# Effective electron mass and minimum direct gap for a set of crystals that contain zirconium

Here we consider 7 crystals that contain zirconium and report their effective electron mass and minimum direct gap, which were calculated at the PBEsol+U level with VASP. Structural relaxation had been carried out beforehand with PBE, and these structures were used without change.

| crystal | structure | electron mass (mₑ) | minimum direct gap (eV) |
|---|---|---|---|
| ZrHfTi2Se8 | Pm | 0.4 | 0.51 |
| ZrHfGe2O8 | Pm | 0.4 | 1.74 |
| Zr2HfSnO8 | Pmm2 | 0.5 | 2.35 |
| ZrSnPb2O6 | R3m | 0.4 | 2.89 |
| NaLaZr2O6 | Cmmm | 0.7 | 2.95 |
| BaZr2PbO6 | Amm2 | 0.6 | 3.74 |
| ZrSiO4 | C2 | 0.7 | 4.96 |

- In most cases, a crystal with a larger effective electron mass than another also has a larger minimum direct gap.
- Among the departures from this tendency is Zr2HfSnO8. Its effective electron mass of 0.5 mₑ exceeds the 0.4 mₑ of ZrSnPb2O6, whereas its minimum direct gap (2.35 eV) is smaller than the 2.89 eV found for ZrSnPb2O6.
- The largest minimum direct gap in the table belongs to ZrSiO4 (4.96 eV), and the smallest to ZrHfTi2Se8 (0.51 eV).
- If we separate the 3 crystals that contain hafnium from the rest, their mean minimum direct gap is 1.53 eV, against 3.64 eV for the others.